# Calculated longitudinal speed of sound, transverse speed of sound and maximum zone-centre phonon frequency without LO shift of crystals that contain thallium

Below are calculated longitudinal speed of sound, transverse speed of sound and maximum zone-centre phonon frequency without LO shift for 11 crystals that contain thallium. The method throughout is PBE, and the code is the unnamed code.

```
crystal           longitudinal speed of sound (km/s)  transverse speed of sound (km/s)  max. phonon at Γ, no LO shift (cm⁻¹)
MgZrTlAg (F-43m)                                 3.7                              1.85                                   195
MgHfTlAg (F-43m)                                 3.4                              1.75                                   195
MgScTlAg (F-43m)                                 3.6                              1.90                                   199
MgTiTlAg (F-43m)                                 3.8                              1.96                                   210
RbTlSnF6 (P3m1)                                  2.3                              1.07                                   520
KTlSnF6 (P3m1)                                   2.5                              1.11                                   522
YTlO3 (R32)                                      4.8                              2.25                                   528
ScZnTlO4 (R3m)                                   5.3                              2.55                                   549
ZnInTlO4 (R3m)                                   4.7                              2.15                                   550
ZnGaTlO4 (R3m)                                   5.2                              2.45                                   573
ZnAlTlO4 (R3m)                                   5.5                              2.67                                   631
```

Crystals with a higher longitudinal speed of sound tend to have a higher transverse speed of sound as well, though this is a tendency and not a strict rule. For MgZrTlAg and MgScTlAg the rule breaks down. The longitudinal speed of sound is 3.7 km/s for MgZrTlAg and 3.6 km/s for MgScTlAg, while the transverse speed of sound is 1.85 km/s for MgZrTlAg and 1.90 km/s for MgScTlAg, so the transverse speed of sound of MgZrTlAg is lower. For MgTiTlAg 3.8 km/s, MgZrTlAg 3.7 km/s, MgHfTlAg 3.4 km/s, where one element steps down its group, the longitudinal speed of sound drops steadily from one member to the next. Not every crystal listed here need exist outside the calculation. Calculations of this kind do not show whether they can all be made, and some exist only on paper.